Below are 7 single layers with their work function and maximum atomic spin moment, as calculated using Quantum ESPRESSO with PBEsol. Prior to the calculations, each structure was relaxed with PBE.

```
crystal     work function (eV)  max. spin moment of an atom (μB)
VSnS4                    6.038                             0.683
CoSb2S4                  4.787                             0.897
CoSb2Se4                 4.454                             0.910
VPt2Se6                  5.288                             1.184
VPt2Te6                  4.791                             1.595
CrCoS2Br2                5.767                             2.605
Ti2Cr2SeS5               5.279                             2.717
```

In this set, knowing the maximum atomic spin moment of a crystal says little about its work function. Averaged over the 4 crystals that contain sulfur, the work function is 5.468 eV, against 4.844 eV for the rest.